**Calculated band gaps of crystals that contain phosphorus**

We report the band gaps of 12 crystals that contain phosphorus. The values were obtained from HSE06@PBE calculations in GPAW. The crystal structures had been relaxed beforehand with a different method, PBE. The calculations do not provide the mean atomic mass. It is obtained from the formula of each crystal.

```
crystal	mean atomic mass (u)	band gap (eV)
Y3ZnTlP4 (P-43m)	73.37	1.5
Al4In4SbAs3P4 (R3m)	64.85	1.3
LiPN2 (I-42d)	16.48	5.1
AlGa3In2As3P3 (P1)	65.29	1.4
Al2Ga2AsP3 (Pmm2)	45.16	2.1
Al2Ga2InP5 (Cm)	46.31	2.2
Al6AsPN4 (Cm)	26.98	3.0
Al2Ga2AsP3 (Amm2)	45.16	2.1
AlGa2P3 (R3)	43.23	2.2
Al5GaAsP5 (Cm)	36.20	2.2
GaInAsP (Pmn2_1)	72.61	0.9
Al3GaAs3P (Cm)	50.80	2.1
```

A higher mean atomic mass generally goes with a smaller band gap, although not in every case. A departure from this pattern appears for Y3ZnTlP4 and Al4In4SbAs3P4. The mean atomic mass is higher for Y3ZnTlP4 (73.37 u) than for Al4In4SbAs3P4 (64.85 u), yet the band gap is larger for Y3ZnTlP4 (1.5 eV) than for Al4In4SbAs3P4 (1.3 eV).

Calculations of this kind do not show whether all of these crystals can be made. Some of them exist only on paper.